**Calculated volume per atom and density for crystals of four elements**

The table lists the volume per atom and density of 11 crystals of four elements, calculated with MACE-MPA-0 in MACE.

```
crystal      structure  volume per atom (Å³)  density (g/cm³)
CdPb3Te2S2      P4/mmm                  30.2             7.23
GaIn2FeTe6       P-6m2                  31.2             5.96
MnFeNiPt        P4/mmm                  13.2            11.42
GaTlAsP          I-4m2                  25.7             6.15
LiCrAsBr          P3m1                  19.7             4.49
ScTi2BiO6           R3                  12.1             6.13
HfNb2V3N6         P3m1                  10.0             8.34
FeNi2PO6            R3                   9.4             5.30
Ba2MgIrO6        Fm-3m                  13.8             7.07
Na4Bi3SbSe8       R-3m                  27.3             5.60
TaNbCr2O8         Imm2                  11.3             6.18
```

The volume per atom does not follow the density in any clear way for these crystals. To obtain the density in g/cm³, the mean atomic mass in u is divided by the volume per atom in Å³, and the result is multiplied by 1.6605.

Grouping the crystals shows that the 4 which contain oxygen reach a mean volume per atom of 11.7 Å³, against 22.5 Å³ for the others. The volume per atom of GaIn2FeTe6, 31.2 Å³, is the largest value in the table, and that of FeNi2PO6, 9.4 Å³, is the smallest.

Some of the crystals considered here exist only on paper, and the calculations do not show whether all of them can be made.